Here are the calculated electron affinity and minimum direct gap of 9 films with (100) faces. Method: r2SCAN+D4, run in the unnamed plane-wave code.

```
crystal        crystal structure    film  electron affinity (eV)  minimum direct gap (eV)
Ag2S3(100)                  Fdd2  12.0 Å                     4.4                     1.24
Ga5AsP3N(100)               Imm2   7.5 Å                     4.3                     0.79
InAg2BS4(100)                I-4  13.9 Å                     3.6                     1.64
LaBiTeO2(100)               I4mm   4.0 Å                     2.7                     1.92
Al2BN3(100)               Cmc2_1   4.5 Å                     2.4                     2.23
ThSiO4(100)             I4_1/amd  10.7 Å                     2.2                     5.12
KAuS(100)                   Cmcm  15.7 Å                     2.1                     2.42
CaH2(100)                   Pnma   5.9 Å                     2.1                     3.73
Ba2Cu2O3(100)               C2/m  12.9 Å                     1.4                     2.26
```

Crystals with a larger electron affinity mostly have a smaller minimum direct gap. Not all crystals follow this. ThSiO4(100) has a larger electron affinity than Ba2Cu2O3(100), 2.2 eV against 1.4 eV. Its minimum direct gap, 5.12 eV, is still larger than the 2.26 eV of Ba2Cu2O3(100).